## Calculated layer spacing and band gap of sheets that contain nitrogen

The layer spacing and band gap of 9 sheets that contain nitrogen were obtained from rVV10 calculations performed with the unnamed plane-wave code and are collected in the table.

\begin{tabular}{lrrr}
\hline
crystal & form & layer spacing (Å) & band gap (eV) \\
\hline
Ge2BrN & 2 layers & 10.71 & 1.0 \\
CoC2S2N2 & 3 layers & 5.72 & 0.0 \\
GaInSbN & 2 layers & 8.78 & 0.0 \\
PdN2O6 & 2 layers & 4.59 & 1.4 \\
AgNO2 & 2 layers & 3.56 & 1.1 \\
AlN & 2 layers & 3.02 & 2.4 \\
Ge4NClF4 & 2 layers & 5.27 & 1.5 \\
Al3GaSbN3 & 2 layers & 13.97 & 0.0 \\
FeSn2C6N6 & 2 layers & 5.45 & 3.3 \\
\hline
\end{tabular}

Crystals with a larger layer spacing tend to have a smaller band gap. A departure from this tendency is seen for FeSn2C6N6 and AgNO2. Although the layer spacing of FeSn2C6N6 (5.45 Å) is larger than that of AgNO2 (3.56 Å), its band gap is larger, at 3.3 eV against 1.1 eV. For Ge2BrN relative to CoC2S2N2, too, the tendency is not observed. With 10.71 Å against 5.72 Å, the layer spacing of Ge2BrN is larger, whereas its band gap of 1.0 eV is larger than the value of 0.0 eV found for CoC2S2N2. The extremes of the layer spacing are given by Al3GaSbN3 with 13.97 Å at the upper end and by AlN with 3.02 Å at the lower end.